This step of the workflow collects the volume per atom, band gap, density and formation energy of 11 crystals that contain magnesium, each calculated with PBEsol using the unnamed plane-wave code.

```
crystal               volume per atom (Å³)  band gap (eV)  density (g/cm³)  formation energy (eV/atom)
MgHg4Te5 (I-4m2)                    34.286            0.0             7.09                      -0.273
MgSn3 (Cu3Au type)                  24.972            0.0             6.32                      -0.077
MgNiCu (P3m1)                       13.020            0.0             6.23                       0.129
MgGeBiN (P3m1)                      21.480            0.0             6.18                      -0.053
MgAg2GeSe4 (I-4)                    25.212            0.4             5.17                      -0.420
MgFeO2 (P4/mmm)                      9.789            0.0             4.76                      -1.639
YMgGa (P-62m)                       21.901            0.0             4.62                      -0.536
Mg5Sn2O7 (C2/m)                     12.347            1.1             4.52                      -2.193
Mg4Cd4Te3SeS4 (Imm2)                27.507            0.9             4.29                      -0.816
MgSiO3 (Cmcm)                        8.180            5.0             4.08                      -2.699
MgSiO3 (P2_1/c)                     10.444            4.7             3.19                      -2.882
```

The highest formation energy in the table belongs to MgNiCu (0.129 eV/atom), and the lowest to MgSiO3 (P2_1/c) (-2.882 eV/atom). In this table, a higher formation energy mostly goes along with a higher density. MgHg4Te5 and MgNiCu are one counterexample. The formation energy of MgNiCu (0.129 eV/atom) is higher than that of MgHg4Te5 (-0.273 eV/atom), but the density of MgNiCu (6.23 g/cm³) is lower than that of MgHg4Te5 (7.09 g/cm³). Among the crystals, 4 contain oxygen. Their mean formation energy is -2.353 eV/atom, compared with -0.292 eV/atom for the remaining ones.

Whether each of these crystals can be made is not something these calculations show, and some exist only on paper.